Density of states near the Fermi level, outward shift of the neighbours and maximum shift of a host atom of lanthanum vacancies

Calculated values of density of states near the Fermi level, outward shift of the neighbours and maximum shift of a host atom for 7 lanthanum vacancies follow. Method: PBEsol, program: VASP 6.6.1.

```
crystal    crystal structure                        defect  DOS within 0.4 eV of the Fermi level (states/eV per atom)  mean outward shift of neighbours (Å)  max. shift of a host atom (Å)
La2MgNi2              P4/mbm  La vacancy, cell of 29 atoms                                                        0.7                                   0.1                           0.21
LaMg2            cubic Laves  La vacancy, cell of 23 atoms                                                        1.0                                   0.0                           0.05
LaNi2Si                 R-3m  La vacancy, cell of 31 atoms                                                        0.7                                   0.0                           0.22
LaPd5                 P6/mmm  La vacancy, cell of 35 atoms                                                        0.8                                   0.0                           0.11
LaCu2                 P6/mmm  La vacancy, cell of 35 atoms                                                        0.6                                   0.0                           0.06
LaCo2C2               I4/mmm  La vacancy, cell of 24 atoms                                                        0.4                                  -0.1                           0.38
LaYCu2Sb4               P4mm  La vacancy, cell of 31 atoms                                                        0.4                                  -0.1                           0.17
```

Crystals with a higher density of states near the Fermi level mostly have a larger outward shift of the neighbours as well. The trend breaks for the La vacancy in LaMg2 and the La vacancy in La2MgNi2. Although the density of states near the Fermi level of the La vacancy in LaMg2 is higher, at 1.0 states/eV per atom against 0.7 states/eV per atom, its outward shift of the neighbours of 0.0 Å is smaller than the 0.1 Å of the La vacancy in La2MgNi2.